# Distance to the site's neighbours and change in volume per atom computed for point defects in crystals that contain carbon

This entry recorded the distance to the site's neighbours and change in volume per atom of 10 point defects in crystals that contain carbon. All values were calculated at the r2SCAN level with VASP 6.6.1.

| crystal | crystal structure | defect | mean distance to neighbours (Å) | change in volume (%) |
|---|---|---|---|---|
| Hf5Al2C3 | R-3m | Cd-doped, cell of 30 atoms | 3.1658 | 0.9 |
| Hf3CN2 | P6_322 | 25% Se | 2.5297 | 10.5 |
| TiTa2Nb3C6 | Pm | 8.33% Cl | 2.5009 | 4.4 |
| Zr2HfCN2 | P-3m1 | Si-doped, cell of 24 atoms | 2.4552 | 4.2 |
| Nb2AsC | P6_3/mmc | 12.5% B | 2.2708 | 0.4 |
| TaWCN | Pmm2 | 25% Nb | 2.2439 | 0.0 |
| NbSiC2 | P3m1 | Ga-doped, cell of 36 atoms | 2.0926 | 0.9 |
| V2AlC | P6_3/mmc | Mo-doped, cell of 32 atoms | 2.0897 | 0.9 |
| CrMoC2 | P6_3/mmc | 12.5% Co | 2.0807 | -0.3 |
| CuCSN | R3m | Ni-doped, cell of 32 atoms | 1.8562 | -1.4 |

Hf3CN2 with 25% Se showed the largest change in volume per atom in the table (10.5 %), while the smallest change in volume per atom, -1.4 %, was found for Ni-doped CuCSN. A larger distance to the site's neighbours mostly went together with a larger change in volume per atom. Compared with TiTa2Nb3C6 with 8.33% Cl, Cd-doped Hf5Al2C3 had a larger distance to the site's neighbours, 3.1658 Å against 2.5009 Å, but a smaller change in volume per atom, 0.9 % against 4.4 %, contrary to the tendency. Nb2AsC with 12.5% B and Ga-doped NbSiC2 likewise did not follow the tendency: with 2.2708 Å against 2.0926 Å, Nb2AsC with 12.5% B had the larger distance to the site's neighbours, while its change in volume per atom was smaller, at 0.4 % against 0.9 % for Ga-doped NbSiC2. With a distance to the site's neighbours of 2.5297 Å, Hf3CN2 with 25% Se was close to TiTa2Nb3C6 with 8.33% Cl (2.5009 Å), but its change in volume per atom of 10.5 % differed clearly from the 4.4 % of TiTa2Nb3C6 with 8.33% Cl. Divided into the 3 crystals that contain hafnium and the remaining ones, the table gave mean values of change in volume per atom of 5.2 % and 0.7 %.